### Ionisation energy and band gap across films with (11-20) faces

The following table gives ionisation energy and band gap for 14 films with (11-20) faces. The values were obtained from PBEsol calculations performed with GPAW.

```
crystal,crystal structure,film,ionisation energy (eV),band gap (eV)
Mg4TeSeS2(11-20),P3m1,4.2 Å,6.2,3.064
TiZnO3(11-20),R-3,10.1 Å,7.0,2.572
Mg3HgTe3S(11-20),P3m1,4.5 Å,5.7,2.432
AlBN2(11-20),P3m1,4.3 Å,5.0,1.862
Al2GaAs3(11-20),P3m1,4.0 Å,5.5,1.736
AlGa2P3(11-20),P3m1,7.7 Å,5.5,1.230
Al3AsP2(11-20),P3m1,7.8 Å,5.6,1.181
AlGaBi2(11-20),P3m1,4.5 Å,4.8,1.145
Ge2SnS3(11-20),P3m1,7.7 Å,4.7,0.836
KMgAs(11-20),P6_3mc,6.7 Å,3.8,0.753
Al3As2P(11-20),P3m1,9.9 Å,5.5,0.748
Hg3Te2Se(11-20),P3m1,9.1 Å,5.0,0.629
VGaC2(11-20),R3m,6.5 Å,4.4,0.479
AlBAsN(11-20),R3m,4.9 Å,4.9,0.305
```

Of all entries, the band gap is largest for Mg4TeSeS2(11-20), at 3.064 eV, and smallest for AlBAsN(11-20), at 0.305 eV. As a rule, though not without exception, the crystals with a higher ionisation energy also show a larger band gap. The tendency does not hold for AlBAsN(11-20) and KMgAs(11-20). Although AlBAsN(11-20) has a higher ionisation energy (4.9 eV, against 3.8 eV for KMgAs(11-20)), its band gap of 0.305 eV is smaller than the 0.753 eV of KMgAs(11-20). A further exception concerns Al3AsP2(11-20) and AlBN2(11-20). Al3AsP2(11-20) has the higher ionisation energy (5.6 eV against 5.0 eV), yet its band gap (1.181 eV) is smaller than that of AlBN2(11-20) (1.862 eV).